Table of band gap, density and volume per atom for crystals that contain tin

The table covers 14 crystals that contain tin. Their band gap, density and volume per atom were not measured but calculated, using RPBE as implemented in SIESTA. Unlike the other columns, the mean atomic mass came directly from the formula of each crystal.

| crystal | structure | band gap (eV) | density (g/cm³) | mean atomic mass (u) | volume per atom (Å³) |
|---|---|---|---|---|---|
| SrSnO3 | I4/mcm | 1.16 | 5.9 | 50.87 | 14.33 |
| GeSn | Pmma | 0.00 | 5.0 | 95.67 | 31.71 |
| SnO | rock salt | 0.00 | 6.4 | 67.35 | 17.51 |
| HfSiSnO6 | P2 | 3.21 | 3.8 | 46.81 | 20.69 |
| NaSnP | P6_3mc | 0.61 | 3.5 | 57.56 | 27.57 |
| K2SnBr6 | Fm-3m | 1.18 | 3.4 | 75.15 | 36.73 |
| SiSn | C2/c | 0.26 | 4.3 | 73.40 | 28.33 |
| SnSiO4 | Cmmm | 1.21 | 5.5 | 35.13 | 10.58 |
| Sn2O | CdI2 type | 0.00 | 6.7 | 84.47 | 20.83 |
| SiSn | Cm | 0.00 | 4.3 | 73.40 | 28.52 |
| CoNi3Sn4 | R3 | 0.00 | 8.7 | 88.73 | 16.96 |
| Ba2Sn | Pnma | 0.28 | 4.7 | 131.12 | 46.22 |
| MgSnN2 | P3m1 | 0.00 | 4.7 | 42.76 | 15.15 |
| MoSnO4F2 | Pmmm | 0.00 | 4.1 | 39.58 | 16.13 |

The volume per atom was largest for Ba2Sn and smallest for SnSiO4, with values of 46.22 Å³ and 10.58 Å³. A larger volume per atom tended to go with a higher mean atomic mass in this table. Not every pair followed it. NaSnP had a larger volume per atom than CoNi3Sn4 (27.57 Å³ against 16.96 Å³), but a mean atomic mass of 57.56 u, which was lower than the 88.73 u of CoNi3Sn4. The mean volume per atom was 16.68 Å³ for the 6 crystals that contain oxygen and 28.90 Å³ for the rest.